The following table covers 8 crystals with the Heusler structure that contain silicon. Their maximum zone-centre phonon frequency without LO shift, lattice parameter a and elastic constant C11 are not measured values but results of PET-OMat-S calculations that I carried out with UPET.

```
crystal  max. phonon at Γ, no LO shift (cm⁻¹)   a (Å)  C11 (GPa)
V2FeSi                                    354  5.8435      139.1
HfV2Si                                    295  6.1836      152.3
Ni2AgSi                                   236  5.8624      167.1
VCo2Si                                    305  5.6720      218.0
FeCo2Si                                   297  5.6182      221.0
CrCo2Si                                   303  5.6376      264.0
Mn2ReSi                                   305  5.7554      346.9
Mn2MoSi                                   320  5.7805      414.3
```

Across this set, the maximum zone-centre phonon frequency without LO shift gives no reliable indication of the elastic constant C11. V2FeSi has the highest maximum zone-centre phonon frequency without LO shift in the table, at 354 cm⁻¹, while Ni2AgSi has the lowest, at 236 cm⁻¹.